The table below lists maximum atomic spin moment, distance to the site's neighbours and gap between filled and empty levels for 15 point defects in crystals that contain silicon. All values were calculated with r2SCAN in the unnamed plane-wave code.

```
crystal     crystal structure                      defect  max. spin moment of an atom (μB)  mean distance to neighbours (Å)  gap between filled and empty levels (eV)
ScInSi2O7                  C2  Cd-doped, cell of 44 atoms                              0.14                           2.3190                                      0.06
Ni2SiO4                spinel                     3.12% C                              1.69                           1.8965                                      1.26
Bi2SiO5                Cmc2_1  Ga-doped, cell of 32 atoms                              0.19                           1.8331                                      0.26
RuSi                    P2_13                    6.25% Ir                              0.13                           2.7086                                      0.00
HfSiO4               I4_1/amd                       25% V                              0.98                           2.1237                                      1.14
SiS2                        –             4.17% Ga, sheet                              0.13                           2.4202                                      0.00
SiC                      P3m1  Cu-doped, cell of 70 atoms                              0.59                           2.0057                                      0.48
SiGe3O8                    C2                    16.7% Bi                              0.27                           2.1065                                      0.85
SnSiO4                    I-4  Sb-doped, cell of 30 atoms                              0.11                           1.9540                                      0.13
Si3Ge2SnN8                 Pm  Al-doped, cell of 28 atoms                              0.23                           1.8493                                      0.00
MgSiN2                 Pna2_1                    6.25% Se                              0.08                           2.3403                                      1.02
SiGeO4                     C2  Bi-doped, cell of 36 atoms                              0.25                           2.1029                                      0.93
LiSiBO4                   I-4  Ni-doped, cell of 35 atoms                              1.90                           1.8093                                      1.74
ZnSiN2                 Pna2_1  Sb-doped, cell of 32 atoms                              0.20                           2.0536                                      0.26
ZrSiO4               I4_1/amd  Sb-doped, cell of 48 atoms                              0.27                           2.2432                                      0.49
```

The maximum atomic spin moment ranges from 0.08 μB for MgSiN2 with 6.25% Se to 1.90 μB for Ni-doped LiSiBO4. Crystals with a larger gap between filled and empty levels mostly have a larger maximum atomic spin moment as well. It is a tendency, not a strict rule. Against this, MgSiN2 with 6.25% Se has a larger gap between filled and empty levels than Al-doped Si3Ge2SnN8 (1.02 eV against 0.00 eV). Its maximum atomic spin moment, 0.08 μB, is smaller than that of Al-doped Si3Ge2SnN8, 0.23 μB.